Crystals of 5 elements: calculated formation energy and volume per atom

The following table contains calculated formation energy and volume per atom for 9 crystals of 5 elements. All calculations used SevenNet-0 and were run in SevenNet.

```json
[
  {"crystal": "BaSrZrTiO6", "structure": "I-4", "formation energy (eV/atom)": -3.198, "volume per atom (Å³)": 13.796},
  {"crystal": "BaScNbSnO6", "structure": "R3m", "formation energy (eV/atom)": -2.688, "volume per atom (Å³)": 14.510},
  {"crystal": "ZrHfTiPb3O9", "structure": "P3m1", "formation energy (eV/atom)": -2.463, "volume per atom (Å³)": 14.197},
  {"crystal": "CaAlSnBO6", "structure": "R3", "formation energy (eV/atom)": -2.418, "volume per atom (Å³)": 12.301},
  {"crystal": "KSrHfBiO6", "structure": "P4_2/mmc", "formation energy (eV/atom)": -2.262, "volume per atom (Å³)": 14.754},
  {"crystal": "Li4Zn2SiGeO8", "structure": "Pm", "formation energy (eV/atom)": -2.114, "volume per atom (Å³)": 10.889},
  {"crystal": "YInMoGeS8", "structure": "I-4m2", "formation energy (eV/atom)": -0.571, "volume per atom (Å³)": 25.177},
  {"crystal": "YScAl2In4N8", "structure": "Fmm2", "formation energy (eV/atom)": -0.528, "volume per atom (Å³)": 12.135},
  {"crystal": "Sc2TaNbAgAu", "structure": "Cm", "formation energy (eV/atom)": -0.217, "volume per atom (Å³)": 19.591}
]
```

Within this set, the formation energy shows no systematic dependence on the volume per atom. A similar volume per atom does not imply a similar formation energy: CaAlSnBO6 and YScAl2In4N8 have a volume per atom of 12.301 Å³ and 12.135 Å³ respectively, whereas their formation energies are -2.418 eV/atom and -0.528 eV/atom.